# Formation energy and mean nearest-neighbour distance of crystals that contain aluminium

The formation energy and mean nearest-neighbour distance of 10 crystals that contain aluminium were calculated with MACE-MPA-0, using MACE, and are given in the table. The mean atomic mass column comes from the formula, not from the calculations.

| crystal | structure | formation energy (eV/atom) | mean atomic mass (u) | mean nearest-neighbour distance (Å) |
|---|---|---|---|---|
| LuAlNiRe | F-43m | -0.104 | 111.7 | 2.729 |
| AlCu | R-3m | -0.127 | 45.3 | 2.612 |
| AlGaIn2As4 | Pm | -0.305 | 78.3 | 2.529 |
| NbAl6W | C2/m | -0.309 | 54.8 | 2.635 |
| GaAlAs2 | F-43m | -0.421 | 61.6 | 2.478 |
| TiAl2Co2 | I4mm | -0.489 | 43.9 | 2.494 |
| AlGaIn2Se6 | P-6m2 | -0.491 | 80.0 | 2.597 |
| HfVAlC | P-3m1 | -0.560 | 67.1 | 2.294 |
| AlRh | C2/m | -0.920 | 64.9 | 2.532 |
| NbAlO4 | Cmmm | -2.860 | 30.6 | 1.958 |

Crystals with a larger mean nearest-neighbour distance mostly have a higher formation energy, with some exceptions. AlRh and GaAlAs2 go against this: AlRh has the larger mean nearest-neighbour distance (2.532 Å against 2.478 Å) but the lower formation energy (-0.920 eV/atom against -0.421 eV/atom).